# Crystals of two elements and their Fermi velocity, degree of spin polarisation near the Fermi level, density of states near the Fermi level and maximum atomic spin moment

Listed here are 17 crystals of two elements with their Fermi velocity, degree of spin polarisation near the Fermi level, density of states near the Fermi level and maximum atomic spin moment. The values come from calculations with LAK, run in VASP 6.6.1. All structures were first relaxed with PBE.

| crystal | mean Fermi velocity (×10⁵ m/s) | degree of spin polarisation (%) | DOS within 0.2 eV of the Fermi level (states/eV per atom) | max. spin moment of an atom (μB) |
|---|---|---|---|---|
| Ni3Pt (Cu3Au type) | 2.94 | 75.05 | 1.11 | 0.974 |
| AlCo (NiAs type) | 4.29 | 54.83 | 0.57 | 1.146 |
| CoRu (Cmme) | 4.26 | 27.13 | 1.00 | 2.157 |
| NiPd3 (Cu3Au type) | 2.96 | 77.12 | 1.21 | 1.131 |
| TiCu (Pmma) | 3.35 | 30.67 | 0.61 | 0.720 |
| MnP (NiAs type) | 4.53 | 38.21 | 0.48 | 2.971 |
| CoCu (P-3m1) | 6.26 | 34.49 | 0.43 | 1.904 |
| FeRu (R-3m) | 3.26 | 0.06 | 1.08 | 3.130 |
| MnBi (NiAs type) | 6.35 | 1.73 | 0.37 | 3.981 |
| CoRh (WC type) | 4.72 | 50.27 | 0.72 | 2.171 |
| GaFe3 (Cu3Au type) | 4.24 | 23.36 | 0.46 | 2.697 |
| FeNi3 (Cu3Au type) | 4.22 | 50.64 | 0.50 | 3.284 |
| Fe3Co (P4/mmm) | 5.20 | 35.14 | 0.36 | 2.859 |
| CoCu (WC type) | 5.77 | 37.57 | 0.43 | 1.988 |
| FeNi (I4_1/amd) | 3.65 | 62.42 | 0.67 | 3.085 |
| MnFe3 (P4/mmm) | 4.00 | 64.06 | 0.66 | 3.236 |
| MnAs (NiAs type) | 5.71 | 7.22 | 0.42 | 3.641 |

A higher density of states near the Fermi level goes, on the whole, with a lower Fermi velocity. Against the trend, CoRh combines a higher density of states near the Fermi level than FeNi3 (0.72 states/eV per atom versus 0.50 states/eV per atom) with a higher Fermi velocity (4.72 ×10⁵ m/s versus 4.22 ×10⁵ m/s). Among the 4 crystals that contain nickel, the density of states near the Fermi level averages 0.87 states/eV per atom. The remaining crystals average 0.58 states/eV per atom. Between Fe3Co, at 0.36 states/eV per atom, and NiPd3, at 1.21 states/eV per atom, lie all other densities of states near the Fermi level of the table.